## Calculated distance to the site's neighbours and substitution energy of point defects in crystals that contain aluminium

For 9 point defects in crystals that contain aluminium we calculated the distance to the site's neighbours and substitution energy with PBE, using VASP. The results are collected in the table below.

\begin{tabular}{lrrrr}
\hline
crystal & crystal structure & defect & mean distance to neighbours (Å) & substitution energy (eV) \\
\hline
Al2O3 & R-3c & Sn-doped, cell of 40 atoms & 2.1858 & 7.0 \\
Mg2Al3GaO8 & C2/m & Na-doped, cell of 28 atoms & 2.1804 & 4.9 \\
ScAl3N4 & Pmm2 & Sn-doped, cell of 32 atoms & 2.0869 & 4.5 \\
Al10WMo & P312 & Pb-doped, cell of 36 atoms & 2.9120 & 2.6 \\
Al4SbAsP2 & P-42m & C-doped, cell of 32 atoms & 2.0190 & 2.3 \\
AlInAsP & P3m1 & Si-doped, cell of 36 atoms & 2.4948 & 1.4 \\
AlIn2As2P & P3m1 & Sn-doped, cell of 24 atoms & 2.6348 & 1.0 \\
AlGaInSb3 & P3m1 & Cd-doped, +1\% biaxial strain in the (0001) plane, cell of 24 atoms & 2.8193 & 0.4 \\
Ti3NbAl2C2 & P3m1 & N-doped, cell of 32 atoms & 2.0977 & -2.0 \\
\hline
\end{tabular}

At 2.9120 Å, the distance to the site's neighbours of Pb-doped Al10WMo is the largest in the set. The smallest value, 2.0190 Å, belongs to C-doped Al4SbAsP2. For the crystals in the table, the distance to the site's neighbours and the substitution energy appear to be unrelated.